I calculated the band gap and density of 12 crystals of space group P2_1/c with PBEsol in the unnamed code, and the table below lists the results. As a rule, band gaps from PBEsol fall short of the measured ones.

```
crystal    band gap (eV)  density (g/cm³)
GeO2                 3.1            4.084
HfTiO4               2.2            7.066
ZrTiO4               2.2            4.899
FeAsS                0.8            6.509
SnO2                 0.5            5.996
Sb2Se5               0.5            5.285
Sb2O5                0.4            6.645
ZrSe2                0.2            6.078
RhSb2                0.0            8.852
TaInSe2S2            0.0            6.778
CoPdGe2              0.0            9.107
HfVSe4               0.0            7.079
```

Of all entries, CoPdGe2 comes out with the highest density (9.107 g/cm³), while GeO2 has the lowest (4.084 g/cm³). I see the density and the band gap moving in opposite directions in most cases: a crystal with a higher density usually has a smaller band gap. An exception I find is HfTiO4, whose density (7.066 g/cm³) is higher than that of ZrSe2 (6.078 g/cm³) while its band gap (2.2 eV) is larger than that of ZrSe2 (0.2 eV). HfTiO4 and HfVSe4 have nearly the same density (7.066 g/cm³ and 7.079 g/cm³), but clearly different values of band gap: 2.2 eV and 0.0 eV. The 5 crystals that contain oxygen have a mean density of 5.738 g/cm³, the others one of 7.098 g/cm³.